We have now calculated the maximum shift of a host atom, defect formation energy and gap between filled and empty levels for 12 point defects in crystals that contain lead, using r2SCAN+rVV10 in the unnamed plane-wave code, and the results are collected in the table.

```
crystal      crystal structure                                                               defect  max. shift of a host atom (Å)  defect formation energy (eV)  gap between filled and empty levels (eV)
ZrTiPb2O6                 P4mm                           O vacancy (next to 1 Zr), cell of 29 atoms                           0.52                          5.59                                       1.2
ScNbPb2O6                 Amm2                                    Cu interstitial, cell of 31 atoms                           0.79                          3.07                                       0.0
MgSn2Pb2Se5               Imm2                 Se vacancy (next to 4 Pb and 2 Sn), cell of 29 atoms                           0.25                          2.32                                       0.5
SnPb5Te4S2                  Pm                     S-on-Te antisite (site 1 of 4), cell of 24 atoms                           0.23                         -0.34                                       0.5
PbBr2                     P3m1                           Br vacancy (site 2 of 6), cell of 35 atoms                           0.40                          3.12                                       0.4
HfTiPb2O6                 P4mm                           O vacancy (next to 1 Hf), cell of 29 atoms                           0.49                          5.72                                       1.1
PbTiO3                    P4mm  Pb vacancy, +2% biaxial strain in the (001) plane, cell of 39 atoms                           0.15                          5.31                                       0.0
CaHf2PbO6                 Imm2                            O vacancy (site 1 of 3), cell of 39 atoms                           0.32                          6.55                                       1.4
CaTi2PbO6                 P4mm                                  Pb-on-Ca antisite, cell of 40 atoms                           0.15                          4.21                                       2.3
Cd4PbS5                   C2/m                           S vacancy (next to 6 Cd), cell of 29 atoms                           0.48                          3.55                                       0.7
Pb2Bi2Te5                P-3m1                                    Pb interstitial, cell of 37 atoms                           0.51                          0.17                                       0.0
BaTi2PbO6                 Imm2                                         Ti vacancy, cell of 29 atoms                           0.84                         13.68                                       0.9
```

Knowing the defect formation energy of a crystal in this table tells us little about its maximum shift of a host atom.

The defects are neutral, and their energies are for atoms exchanged with the pure elements.